### Films that contain manganese: net spin moment per atom, density of states near the Fermi level and mean nearest-neighbour distance

The table below lists net spin moment per atom, density of states near the Fermi level and mean nearest-neighbour distance for 10 films that contain manganese. All values were calculated with PBEsol in GPAW.

| crystal | crystal structure | film | net moment per atom (μB) | DOS within 0.2 eV of the Fermi level (states/eV per atom) | mean nearest-neighbour distance (Å) |
|---|---|---|---|---|---|
| Mn2GaB(010) | Pmn2_1 | 19.4 Å | 1.0 | 0.647 | 2.106 |
| MnCoGe2(100) | C2/m | 5.5 Å | 0.9 | 0.609 | 2.408 |
| MnAlAu2(110) | Heusler | 4.4 Å | 1.1 | 0.477 | 2.695 |
| Mn2AlGaGe2(001) | – | 12 Å, Ga at the surface | 0.7 | 0.510 | 2.568 |
| MnCdSeS(11-20) | R3m | 7.6 Å | 1.2 | 0.188 | 2.469 |
| La2MnGa6(111) | Fm-3m | 5.1 Å | 0.2 | 0.691 | 2.613 |
| MnFeNiPd(110) | P4mm | 7.6 Å | 1.9 | 0.764 | 2.458 |
| SrMn2As2(11-20) | P-3m1 | 7.9 Å | 1.1 | 0.655 | 2.499 |
| Mn2Sb(100) | P4/nmm | 7.7 Å | 1.8 | 0.861 | 2.585 |
| MnNiTe2(10-10) | P-3m1 | 3.5 Å | 1.0 | 0.727 | 2.622 |

No clear link between the mean nearest-neighbour distance and the net spin moment per atom appears in these results.